Formation energy and maximum zone-centre phonon frequency without LO shift of crystals that contain titanium

For 8 crystals that contain titanium, the formation energy and maximum zone-centre phonon frequency without LO shift given here were calculated with PET-OMat-S, using UPET.

| crystal | structure | formation energy (eV/atom) | max. phonon at Γ, no LO shift (cm⁻¹) |
|---|---|---|---|
| HfTiRu4Si4 | P4/mmm | -0.612 | 508.55 |
| ZrTi2NbSi4 | Pmm2 | -0.484 | 386.51 |
| TiAl2Cu | Imm2 | -0.195 | 374.24 |
| TiAl2Mo | I4/mmm | -0.312 | 327.49 |
| Ti5Co11 | P4mm | -0.232 | 314.32 |
| TiNbCu | P4/nmm | -0.078 | 255.20 |
| TiFe | CsCl type | -0.425 | 234.61 |
| Ti5W3 | Im-3m | 0.076 | 233.21 |

The maximum zone-centre phonon frequency without LO shift ranges from 233.21 cm⁻¹ for Ti5W3 to 508.55 cm⁻¹ for HfTiRu4Si4. Where the maximum zone-centre phonon frequency without LO shift is higher, the formation energy is mostly lower. TiAl2Cu goes against this trend. Its maximum zone-centre phonon frequency without LO shift is higher than that of TiFe, 374.24 cm⁻¹ against 234.61 cm⁻¹. Yet its formation energy is higher, -0.195 eV/atom against -0.425 eV/atom.